## Calculated formation energy, elastic constant C44, Young's modulus and elastic constant C12 for crystals that contain oxygen

We consider 15 crystals that contain oxygen. Their formation energy, elastic constant C44, Young's modulus and elastic constant C12 were calculated with MACE at the MACE-MPA-0 level and are listed below.

| crystal | structure | formation energy (eV/atom) | C44 (GPa) | Young's modulus (GPa) | C12 (GPa) |
|---|---|---|---|---|---|
| ScAlO3 | R3c | −3.390 | 101.5 | 259 | 159.9 |
| ZrHf2NbO8 | R3m | −3.315 | 163.7 | 254 | 167.1 |
| Zr2Hf2SnO10 | R-3m | −3.161 | 166.8 | 250 | 152.2 |
| TiSiO4 | R-3m | −2.992 | 18.6 | 75 | 81.5 |
| YSbO4 | I4_1/amd | −2.400 | 45.6 | 123 | 55.3 |
| Ti2SnPbO6 | Fm-3m | −2.387 | 87.2 | 223 | 126.5 |
| Mg2SnO4 | spinel | −2.382 | 92.9 | 176 | 119.6 |
| Mg3CdO4 | P3m1 | −2.328 | 32.0 | 96 | 76.5 |
| GaBO3 | R-3c | −2.282 | 73.7 | 251 | 145.1 |
| LiCdPO4 | I-4 | −2.205 | 28.1 | 58 | 38.8 |
| Sr2NbAgO6 | Fm-3m | −2.181 | 47.7 | 64 | 121.8 |
| KBa3Ru2O9 | P6_3/mmc | −1.961 | 26.5 | 77 | 48.1 |
| NbGeO4 | R-3m | −1.900 | 125.8 | 204 | 140.2 |
| Y2Te2O | P-6m2 | −1.900 | 3.4 | 18 | 59.6 |
| InCuIr4O8 | F-43m | −0.699 | 10.5 | 36 | 122.8 |

The formation energy is highest for InCuIr4O8, at −0.699 eV/atom, and lowest for ScAlO3, at −3.390 eV/atom. A tendency can be seen in the table: a higher formation energy mostly comes with a lower Young's modulus. GaBO3 and TiSiO4 form an exception: with formation energy values of −2.282 eV/atom and −2.992 eV/atom, the Young's modulus of GaBO3 (251 GPa) is higher than that of TiSiO4 (75 GPa). YSbO4 and Ti2SnPbO6 have nearly the same formation energy (−2.400 eV/atom and −2.387 eV/atom) but clearly different Young's moduli: 123 GPa and 223 GPa.